**Calculated Young's modulus, mean nearest-neighbour distance, density and elastic constant C13 for crystals that contain sulfur**

Calculated Young's modulus, mean nearest-neighbour distance, density and elastic constant C13 are given for 9 crystals that contain sulfur. The calculations were done with r2SCAN+D3(BJ) in VASP 6.6.1.

| crystal | Young's modulus (GPa) | mean nearest-neighbour distance (Å) | density (g/cm³) | C13 (GPa) |
|---|---|---|---|---|
| CS2 (rutile) | 5.6 | 1.547 | 1.58 | 5.01 |
| HS (P4_12_12) | 13.4 | 1.354 | 1.74 | 8.13 |
| Hg2SeS (P-4m2) | 32.8 | 2.591 | 7.75 | 52.23 |
| Zr2Se3S (P-3m1) | 59.0 | 2.638 | 5.02 | 8.41 |
| ZrSeS (P-3m1) | 60.9 | 2.646 | 4.66 | 8.84 |
| Zr3SiS8 (P-3m1) | 61.2 | 2.433 | 3.57 | 11.66 |
| HfTiS4 (P3m1) | 62.5 | 2.479 | 4.68 | 9.65 |
| ReTeS (P6_3mc) | 67.9 | 2.494 | 9.28 | 29.34 |
| WTeS (P6_3mc) | 100.7 | 2.522 | 8.96 | 12.64 |

In most cases, a higher elastic constant C13 goes with a higher density. Exceptions may occur. Against this tendency, the density of Zr3SiS8 (3.57 g/cm³) is lower than that of Zr2Se3S (5.02 g/cm³), although Zr3SiS8 has a higher elastic constant C13 (11.66 GPa against 8.41 GPa). The elastic constant C13 ranges from 5.01 GPa for CS2 to 52.23 GPa for Hg2SeS.